# Computed effective hole mass, band gap, volume per atom and density for a set of crystals that contain bromine

For 10 crystals that contain bromine, the effective hole mass, band gap, volume per atom and density are given in the following table. The values were obtained from calculations with PBE+D3 in SIESTA 5.4.2.

| crystal | structure | hole mass (mₑ) | band gap (eV) | volume per atom (Å³) | density (g/cm³) |
|---|---|---|---|---|---|
| K2SnPbBr6 | P4/mmm | 0.1 | 0.88 | 40.1 | 3.7 |
| Cs2SnPbBr5Cl | Amm2 | 0.1 | 0.92 | 39.2 | 4.3 |
| Cs2CdSnBr5Cl | Amm2 | 0.2 | 0.66 | 35.6 | 4.3 |
| Cs2BaSnBr5Cl | Amm2 | 0.3 | 1.89 | 41.8 | 3.8 |
| AuBr | P4_2/ncm | 0.7 | 1.45 | 26.3 | 8.8 |
| BiSBr | Pnma | 1.0 | 1.75 | 27.8 | 6.4 |
| KLiBr2 | P4/mmm | 1.1 | 4.07 | 29.6 | 2.9 |
| BaBrF | P4/nmm | 1.1 | 5.21 | 25.0 | 5.2 |
| MgHgBr4 | P-4m2 | 1.2 | 2.21 | 32.8 | 4.6 |
| K3LiBr4 | Pm-3m | 1.3 | 4.09 | 33.3 | 2.8 |

It can be seen that effective hole mass and band gap mostly rise together: the crystals with a larger effective hole mass usually have a larger band gap. Not all crystals follow the trend, as Cs2CdSnBr5Cl and Cs2SnPbBr5Cl show. The effective hole mass is larger for Cs2CdSnBr5Cl (0.2 mₑ versus 0.1 mₑ), but the band gap of Cs2CdSnBr5Cl, 0.66 eV, is smaller than that of Cs2SnPbBr5Cl, 0.92 eV. It should be kept in mind that such calculations cannot tell whether every crystal listed here can actually be made. Some are known only from calculations.